The following table contains 13 boron-doped crystals. For each, the distance to the site's neighbours, change in volume per atom and substitution energy were computed with PET-OMat-S in UPET.

| crystal | crystal structure | defect | mean distance to neighbours (Å) | change in volume (%) | substitution energy (eV) |
|---|---|---|---|---|---|
| Ge15Sn | Cm | B-doped, cell of 32 atoms | 2.17 | -3.63 | 1.0 |
| Si5GeSnC5 | R3 | B-doped, cell of 24 atoms | 1.71 | -3.03 | 1.0 |
| Si3Se2O4 | C2 | B-doped, cell of 27 atoms | 1.42 | -2.48 | 1.9 |
| Si4GeC3 | Pm | B-doped, cell of 32 atoms | 1.83 | -2.34 | 1.4 |
| Mg2GeO4 | spinel | B-doped, cell of 56 atoms | 1.56 | -1.88 | 2.0 |
| Si | diamond | B-doped, cell of 54 atoms | 2.10 | -1.47 | 0.5 |
| SiC7 | P-42m | B-doped, +0.8% biaxial strain in the (001) plane, cell of 32 atoms | 1.72 | 0.29 | 0.3 |
| LiC | Immm | B-doped, −1.5% biaxial strain in the (100) plane, cell of 32 atoms | 1.37 | 0.53 | 2.3 |
| W2C | P-31m | B-doped, cell of 27 atoms | 2.15 | 0.60 | -0.1 |
| ZrTiCN | R3m | B-doped, cell of 32 atoms | 2.28 | 0.67 | 1.0 |
| SiC | zinc blende | B-doped, cell of 54 atoms | 1.93 | 0.99 | 2.1 |
| Hf4C3N | Cmmm | B-doped, cell of 32 atoms | 2.34 | 1.11 | 3.1 |
| MgZnO2 | Amm2 | B-doped, cell of 24 atoms | 2.01 | 2.33 | 1.2 |

The substitution energy ranges from -0.1 eV for B-doped W2C to 3.1 eV for B-doped Hf4C3N. Sorting the crystals by substitution energy does not bring out any consistent trend in the distance to the site's neighbours. The defects considered are neutral. Their energies are given relative to the pure elements, with which atoms are exchanged.